**Computed mean nearest-neighbour distance, formation energy and density of states near the Fermi level of selected crystals that contain aluminium**

For each of 9 crystals that contain aluminium, the table records the mean nearest-neighbour distance, formation energy and density of states near the Fermi level as calculated with r2SCAN+SOC in the unnamed code.

```json
[
  {"crystal": "Y3Mg2Al", "structure": "P-3m1", "mean nearest-neighbour distance (Å)": 3.2083, "formation energy (eV/atom)": -0.2593, "DOS within 0.2 eV of the Fermi level (states/eV per atom)": 0.869},
  {"crystal": "TiAl2", "structure": "I4/mmm", "mean nearest-neighbour distance (Å)": 2.7888, "formation energy (eV/atom)": -0.2859, "DOS within 0.2 eV of the Fermi level (states/eV per atom)": 0.472},
  {"crystal": "TaAl2Ru", "structure": "I-4m2", "mean nearest-neighbour distance (Å)": 2.7649, "formation energy (eV/atom)": -0.3854, "DOS within 0.2 eV of the Fermi level (states/eV per atom)": 0.424},
  {"crystal": "TaAl6W", "structure": "P4/mmm", "mean nearest-neighbour distance (Å)": 2.7029, "formation energy (eV/atom)": -0.2428, "DOS within 0.2 eV of the Fermi level (states/eV per atom)": 0.408},
  {"crystal": "TaAlCu2", "structure": "P4/mmm", "mean nearest-neighbour distance (Å)": 2.5749, "formation energy (eV/atom)": -0.1243, "DOS within 0.2 eV of the Fermi level (states/eV per atom)": 0.441},
  {"crystal": "Al2Ru", "structure": "Cmcm", "mean nearest-neighbour distance (Å)": 2.5682, "formation energy (eV/atom)": -0.6858, "DOS within 0.2 eV of the Fermi level (states/eV per atom)": 0.326},
  {"crystal": "AlCu5", "structure": "P-62m", "mean nearest-neighbour distance (Å)": 2.5541, "formation energy (eV/atom)": -0.1361, "DOS within 0.2 eV of the Fermi level (states/eV per atom)": 0.278},
  {"crystal": "TiTaAlC", "structure": "P6_3mc", "mean nearest-neighbour distance (Å)": 2.3103, "formation energy (eV/atom)": -0.7668, "DOS within 0.2 eV of the Fermi level (states/eV per atom)": 0.333},
  {"crystal": "AlIn3PN3", "structure": "P3m1", "mean nearest-neighbour distance (Å)": 2.1176, "formation energy (eV/atom)": -0.2617, "DOS within 0.2 eV of the Fermi level (states/eV per atom)": 0.074}
]
```

As a rule, though not without exceptions, the crystals whose density of states near the Fermi level is higher also have the larger mean nearest-neighbour distance. Compared with TaAl2Ru, TaAlCu2 has the higher density of states near the Fermi level (0.441 states/eV per atom against 0.424 states/eV per atom) and yet the smaller mean nearest-neighbour distance (2.5749 Å against 2.7649 Å). In this table the highest density of states near the Fermi level belongs to Y3Mg2Al (0.869 states/eV per atom) and the lowest to AlIn3PN3 (0.074 states/eV per atom).